# Calculated cohesive energies for crystals of two elements

For 8 crystals of two elements, the cohesive energies given here were computed with r2SCAN+rVV10, using the unnamed plane-wave code. Mean atomic masses are listed for reference. They follow from the formulas rather than from the calculations.

| crystal | structure | mean atomic mass (u) | cohesive energy (eV/atom) |
|---|---|---|---|
| Ti3Al | P6_3/mmc | 42.6 | 4.92 |
| Mo2N | I4_1/amd | 68.6 | 5.97 |
| SnCl | P6_3mc | 77.1 | 3.06 |
| AlPd | CsCl type | 66.7 | 4.97 |
| Zr2Si | I4/mcm | 70.2 | 6.43 |
| NiAl | CsCl type | 42.8 | 5.00 |
| ZnSe | F-43m | 72.2 | 3.02 |
| Hf2Si | I4/mcm | 128.4 | 6.87 |

Whatever the cohesive energy, the mean atomic mass varies without any evident dependence on it in this set.